This data set holds 10 crystals of three elements with their bulk modulus, formation energy and density, all calculated with r2SCAN using VASP.

```
crystal	structure	bulk modulus (GPa)	formation energy (eV/atom)	density (g/cm³)
Ta2VN3	R32	353.99	-1.34	12.42
YCuO3	cubic perovskite	205.23	-2.11	6.32
Mg3CdO4	Pm-3m	160.88	-2.44	4.89
AlIn5N6	P31m	150.49	-0.37	6.49
B4BiP3	Amm2	138.54	0.02	5.26
TaAl10W	P312	131.96	-0.19	5.68
MgSnN2	R3m	128.72	-0.40	5.05
Si2GeSn	Fmm2	67.69	0.19	4.05
Al3GaSb4	P-43m	55.16	-0.25	4.50
CaMgGe	half-Heusler	44.76	-0.58	2.95
```

- Where the bulk modulus was higher, the density was mostly higher too.
- Not every pair followed it. Mg3CdO4 had a higher bulk modulus than TaAl10W (160.88 GPa against 131.96 GPa), but a density of 4.89 g/cm³, which was lower than the 5.68 g/cm³ of TaAl10W.
- The bulk modulus ranged from 44.76 GPa for CaMgGe to 353.99 GPa for Ta2VN3.
- The mean bulk modulus was 211.07 GPa for the 3 crystals that contain nitrogen and 114.89 GPa for the rest.